# Defect formation energy, outward shift of the neighbours and gap between filled and empty levels for point defects in crystals that contain oxygen

For 12 point defects in crystals that contain oxygen, the defect formation energy, outward shift of the neighbours and gap between filled and empty levels below were calculated with PBEsol using the unnamed code.

| crystal | crystal structure | defect | defect formation energy (eV) | mean outward shift of neighbours (Å) | gap between filled and empty levels (eV) |
|---|---|---|---|---|---|
| PbSb2S3O3 | Cm | Pb-on-Sb antisite, cell of 27 atoms | 2.106 | 0.178 | 0.00 |
| ScNbGe2O8 | I-4 | Nb-on-Ge antisite (site 2 of 2), cell of 24 atoms | −2.192 | 0.094 | 0.00 |
| MgZnCdO3 | P3m1 | O vacancy (next to 3 Mg and 1 Zn), cell of 35 atoms | 5.154 | −0.048 | 0.00 |
| Ti2ZnCdO6 | R3 | Zn vacancy, cell of 39 atoms | 5.662 | 0.146 | 0.00 |
| MgZnO2 | P3m1 | Mg vacancy, +2% biaxial strain in the (0001) plane, cell of 35 atoms | 8.450 | 0.273 | 0.00 |
| LaY3O6 | P3m1 | Y vacancy (site 2 of 3), cell of 29 atoms | 13.305 | 0.237 | 0.02 |
| InGaZnO4 | Imma | In-on-Ga antisite, cell of 28 atoms | 1.015 | 0.128 | 1.64 |
| TiSnPb2O6 | P4mm | Pb-on-Sn antisite, cell of 40 atoms | 2.873 | 0.064 | 1.83 |
| Ge2SnO6 | C2 | O vacancy (site 3 of 3), cell of 35 atoms | 3.153 | −0.240 | 2.45 |
| SiGe2SnO8 | P1 | O vacancy (site 2 of 8), cell of 35 atoms | 2.966 | −0.254 | 3.23 |
| Li3Al2GaO6 | C2/m | O vacancy (site 2 of 2), cell of 47 atoms | 5.967 | 0.014 | 3.65 |
| Si3CO8 | C2 | O vacancy (site 1 of 4), cell of 23 atoms | 5.024 | −0.248 | 5.56 |

Of the crystals, 4 contain zinc. Their mean gap between filled and empty levels is 0.41 eV, against 2.09 eV for the rest. Gap between filled and empty levels and outward shift of the neighbours tend to run opposite ways: a larger gap between filled and empty levels mostly means a smaller outward shift of the neighbours. The tendency fails for the In-on-Ga antisite in InGaZnO4 compared with the O vacancy in MgZnCdO3: gap between filled and empty levels 1.64 eV against 0.00 eV, yet outward shift of the neighbours 0.128 Å against −0.048 Å, so its outward shift of the neighbours is larger despite its larger gap between filled and empty levels. Defect energies are for neutral defects, with atoms exchanged with the pure elements.